## Band gaps of crystals that contain germanium

The band gaps listed here for 6 crystals that contain germanium are calculated values (HSEsol, the unnamed code). Geometries come from an earlier relaxation with rVV10. The mean atomic mass is taken from the formula, not computed.

```
crystal	band gap (eV)	mean atomic mass (u)
GeSnSe2 (Pmc2_1)	1.071	87.3
GeSnTe4 (P-3m1)	0.000	117.0
Sc2Ge2O5 (P-3m1)	1.674	35.0
GeSb2Se4 (R-3m)	0.000	90.3
PtGeSe2S2 (P2/m)	0.744	81.6
GeO (Cmce)	2.667	44.3
```

Sorting by mean atomic mass roughly reverses the order by band gap, with smaller band gaps mostly among crystals of higher mean atomic mass. Not every pair fits. Although the mean atomic mass of GeSnSe2 is higher than that of PtGeSe2S2 (87.3 u, 81.6 u), its band gap, 1.071 eV, is larger than the 0.744 eV of PtGeSe2S2.